## Calculated values: density of states near the Fermi level, density and volume per atom of crystals that contain platinum

The table below lists density of states near the Fermi level, density and volume per atom for 19 crystals that contain platinum, calculated with PBEsol in VASP 6.6.1. Mean atomic mass comes from the formula alone, not from the calculations.

| crystal | DOS within 0.2 eV of the Fermi level (states/eV per atom) | mean atomic mass (u) | density (g/cm³) | volume per atom (Å³) |
|---|---|---|---|---|
| CoPtB2 (P2_1/m) | 0.52 | 69 | 12.5 | 9.179 |
| CoPt (C2/m) | 1.08 | 127 | 16.3 | 12.916 |
| Li4AlAgPt2 (R-3m) | 0.27 | 69 | 8.7 | 13.125 |
| CoPtRu2Si4 (Pm) | 0.30 | 71 | 9.0 | 13.177 |
| Ni2PdPt3Si3 (Amm2) | 0.23 | 99 | 12.3 | 13.364 |
| Al4NiPtIr2 (Pm) | 0.45 | 93 | 11.4 | 13.582 |
| Al2NiPt (Pmn2_1) | 0.35 | 77 | 9.4 | 13.605 |
| Zn4PdPt3 (Pmm2) | 0.24 | 119 | 14.0 | 14.121 |
| Ni3Pt3Si2Ge (I-4m2) | 0.32 | 99 | 11.6 | 14.196 |
| Pt4Mo (I4/m) | 0.91 | 175 | 19.5 | 14.932 |
| PtMo3 (Cu3Au type) | 0.83 | 121 | 13.3 | 15.118 |
| PtSi (I-4m2) | 0.46 | 112 | 12.1 | 15.329 |
| Co2Pt2GePb (P-6m2) | 0.91 | 131 | 14.2 | 15.345 |
| Pt4SiGe3 (Pm) | 0.24 | 128 | 13.4 | 15.855 |
| ErPt4Re (F-43m) | 1.61 | 189 | 18.7 | 16.770 |
| ScNbPt2 (Amm2) | 0.67 | 132 | 13.0 | 16.829 |
| Zn3Pt3Sn2 (Pm) | 0.32 | 127 | 12.5 | 16.890 |
| PtPbTeS (R3m) | 0.40 | 140 | 9.9 | 23.583 |
| VPtTe4 (P-3m1) | 0.62 | 126 | 8.4 | 24.862 |

Of all entries, VPtTe4 has the largest volume per atom, at 24.862 Å³. CoPtB2 has the smallest, at 9.179 Å³. Volume per atom tends to follow mean atomic mass: the entries with a higher mean atomic mass mostly show a larger volume per atom. Pt4Mo goes against this: its mean atomic mass is higher than that of VPtTe4 (175 u against 126 u), yet its volume per atom is smaller (14.932 Å³ against 24.862 Å³). A further exception is CoPt against Ni3Pt3Si2Ge. CoPt has 127 u for mean atomic mass and Ni3Pt3Si2Ge has 99 u, so CoPt has the higher mean atomic mass, while the volume per atom of CoPt (12.916 Å³) is smaller than that of Ni3Pt3Si2Ge (14.196 Å³). With mean atomic mass at 127 u and 126 u, Zn3Pt3Sn2 and VPtTe4 are almost equal there, yet their volume per atom differs: 16.890 Å³ against 24.862 Å³.